# Notes on lattice parameter c, volume per atom and elastic constant C13 of crystals of space group P-4m2 that contain sulfur

This table holds the lattice parameter c, volume per atom and elastic constant C13 of 6 crystals of space group P-4m2 that contain sulfur, calculated with PET-MAD-S 1.6+D3(BJ) in UPET.

| crystal | c (Å) | volume per atom (Å³) | C13 (GPa) |
|---|---|---|---|
| Zn2SeS | 5.50 | 20.8 | 57.05 |
| Cd2SeS | 5.97 | 26.6 | 51.25 |
| Hg2SeS | 6.03 | 27.5 | 48.48 |
| Mg2SeS | 5.77 | 24.1 | 46.39 |
| ZnHgS2 | 5.74 | 22.3 | 60.00 |
| MgHgS2 | 5.67 | 23.9 | 53.06 |

- The elastic constant C13 ranges from 46.39 GPa for Mg2SeS to 60.00 GPa for ZnHgS2.
- On the whole, the elastic constant C13 is lower where the volume per atom is larger.
- I note Cd2SeS against Mg2SeS as an exception: the volume per atom is 26.6 Å³ vs. 24.1 Å³, so the volume per atom of Cd2SeS is larger, while its elastic constant C13, 51.25 GPa, is higher than the 46.39 GPa I get for Mg2SeS.